This memo covers 13 films with (100) faces. For each one the table gives density of states near the Fermi level and work function, as calculated with LDA in VASP. The geometries were taken as relaxed with r2SCAN, a different method from the one used for these results.

```
crystal,crystal structure,film,DOS within 0.2 eV of the Fermi level (states/eV per atom),work function (eV)
CaN2(100),I4/mmm,3.5 Å,0.50,3.19
YScSb(100),P4/nmm,6.4 Å,1.50,3.64
SrAl4(100),I4/mmm,8.8 Å,0.42,3.88
Nb2Ni(100),I4/mcm,9.2 Å,1.26,3.92
LuCoCuP2(100),I-4m2,7.5 Å,0.54,4.20
AlCuAg(100),I4mm,6.3 Å,0.41,4.28
CaPd2Ge2(100),I4/mmm,8.5 Å,0.55,4.32
Ag2Mo3(100),C2/m,13.6 Å,0.71,4.34
TiTaSi2Ge2(100),C2,8.5 Å,0.52,4.48
TiNiSiGe(100),Pmn2_1,7.7 Å,0.53,4.54
GaRu3(100),I4/mmm,7.4 Å,1.44,5.12
NiCu5(100),C2/m,6.1 Å,0.44,5.21
RuO2(100),rutile,6.7 Å,0.72,6.00
```

Knowing the density of states near the Fermi level of a crystal here tells you little about its work function. The density of states near the Fermi level hardly differs between Ag2Mo3(100) (0.71 states/eV per atom) and RuO2(100) (0.72 states/eV per atom), while the work function clearly does (4.34 eV and 6.00 eV).